For 15 crystals of two elements, the density and volume per atom were calculated with PBE using the unnamed plane-wave code, and the results are collected below. Unlike the other columns, the mean atomic mass is not computed but simply read off from the formula.

```
crystal     structure  mean atomic mass (u)  density (g/cm³)  volume per atom (Å³)
GaH2         fluorite                    24              4.3                   9.3
Hf3N4            Pnma                    84             11.4                  12.3
HfB             P-3m1                    95             11.1                  14.1
AlRu        rock salt                    64              6.9                  15.5
ScRe3          I4/mmm                   151             15.6                  16.0
PtS         rock salt                   114             11.7                  16.1
AlCu        rock salt                    45              4.7                  16.1
TlOs3      Cu3Au type                   194             19.8                  16.2
Ge4N3             I-4                    48              4.8                  16.3
Ga8H           I4/mmm                    62              5.9                  17.5
LiHg        CsCl type                   104              9.1                  18.9
Ag2Ru    antifluorite                   106              8.8                  19.9
YF           wurtzite                    54              4.3                  20.7
YW             P4/mmm                   136             10.7                  21.1
MgGe2          P4/mmm                    57              4.4                  21.3
```

The density does not follow the volume per atom in any clear way here. The density in g/cm³ equals 1.6605 times the mean atomic mass in u divided by the volume per atom in Å³. Take ScRe3 and AlCu: their volume per atom hardly differs (16.0 Å³ versus 16.1 Å³), yet their density is 15.6 g/cm³ and 4.7 g/cm³. The volume per atom ranges from 9.3 Å³ for GaH2 up to 21.3 Å³ for MgGe2.